For this exercise I calculated the density, density of states near the Fermi level and lattice parameter a of 11 crystals of space group R3m that contain carbon with WC, running SIESTA 5.4.2, and collected the results in the table below.

```
crystal     density (g/cm³)  DOS within 0.2 eV of the Fermi level (states/eV per atom)  a (Å)
Si9C                   2.40                                                      0.073  3.719
Si4Ge2SnC3             4.41                                                      0.124  3.491
ZnSnTeC                6.16                                                      0.137  3.855
GeSn2C                 5.94                                                      0.180  3.953
Si3C                   2.76                                                      0.217  3.336
Si2GeC                 3.88                                                      0.221  3.391
GePb2C                 8.10                                                      0.261  4.096
HfTiCN                 9.64                                                      0.298  3.136
TiWCN                 10.69                                                      0.336  3.038
NbMoCN                 8.33                                                      0.389  3.124
HfVCN                 10.24                                                      0.446  3.091
```

Crystals with a larger lattice parameter a mostly have a lower density of states near the Fermi level. There are exceptions, such as GePb2C and Si4Ge2SnC3: GePb2C has the larger lattice parameter a (4.096 Å against 3.491 Å), yet its density of states near the Fermi level is higher (0.261 states/eV per atom against 0.124 states/eV per atom). I also find an exception in GeSn2C and Si9C. With a larger lattice parameter a than Si9C (3.953 Å versus 3.719 Å), GeSn2C still has a higher density of states near the Fermi level, 0.180 states/eV per atom versus 0.073 states/eV per atom. No crystal in the table has a lattice parameter a above that of GePb2C (4.096 Å) or below that of TiWCN (3.038 Å). If I take only the 4 crystals that contain nitrogen, the mean lattice parameter a is 3.097 Å. Without them it is 3.692 Å.